Volume per atom and density for a set of crystals that contain zirconium

For 12 crystals that contain zirconium, the volume per atom and density were calculated with PBEsol, using the unnamed code, and the results are collected in the following table. Of the quantities listed, only the mean atomic mass is independent of the calculations, since it is fixed by the formula.

```
crystal       structure  volume per atom (Å³)  mean atomic mass (u)  density (g/cm³)
Zr3N             P6_322                  17.8                 71.92             6.72
Zr2AlC         P6_3/mmc                  17.0                 55.36             5.41
ZrSeO            P4/nmm                  14.6                 62.06             7.06
Zr2O           P6_3/mmc                  15.9                 66.15             6.92
Zr2TeS             R-3m                  20.7                 85.53             6.87
SrZrO3           I4/mcm                  13.7                 45.37             5.50
ZrO2             I4/mmm                  10.9                 41.07             6.28
BaZrNbInO6        F-43m                  13.8                 53.23             6.38
ZrGe2              Cmcm                  17.8                 78.83             7.37
ZrZn2       cubic Laves                  16.1                 73.99             7.65
Zr3N2              R-3c                  14.1                 60.34             7.11
Sr3Zr2O7         I4/mmm                  14.7                 46.44             5.23
```

In general, the density increases with the mean atomic mass, although the correspondence is not strict. One departure concerns Zr3N and Zr3N2. With a mean atomic mass of 71.92 u, Zr3N exceeds Zr3N2 (60.34 u), while its density, at 6.72 g/cm³, is lower than that of Zr3N2, at 7.11 g/cm³. It may appear surprising that Zr3N is less dense than Zr3N2 while having heavier atoms. The explanation lies in the volume per atom, which is 17.8 Å³ for Zr3N and 14.1 Å³ for Zr3N2. As density is mass over volume per atom, this difference fully accounts for the result. At the extremes of the table are ZrZn2, whose density of 7.65 g/cm³ is the highest density listed, and Sr3Zr2O7, whose density of 5.23 g/cm³ is the lowest density.